We calculated the net spin moments per atom of 14 crystals that contain chromium. The calculations used r2SCAN+rVV10 and were run in VASP. The crystal structures were relaxed beforehand with another method, r2SCAN. The calculations do not give the mean atomic mass. It is derived from the formula of each crystal.

```
crystal    structure  mean atomic mass (u)  net moment per atom (μB)
CrNiPdPt        P2/m                   103                      1.11
LaCrSe3         R-3c                    86                      0.00
Hf3Cr3C4        P3m1                    74                      0.67
La2CrNiO6      Fm-3m                    48                      0.40
LaCrO3          R-3c                    48                      0.00
ZrCr2CN2        I4mm                    39                      0.89
YCrO3           Pnma                    38                      0.60
Sr2TiCrO6      Fm-3m                    37                      0.20
NbCrO4         I-4m2                    35                      0.50
Cr2O3           R-3c                    30                      0.00
CrHO2         Pmn2_1                    21                      0.75
CrHO2           Cmcm                    21                      0.75
CrHO2           Pnma                    21                      0.75
CrHO2           I4/m                    21                      0.75
```

In this table, the net spin moment per atom and the mean atomic mass show no clear relation.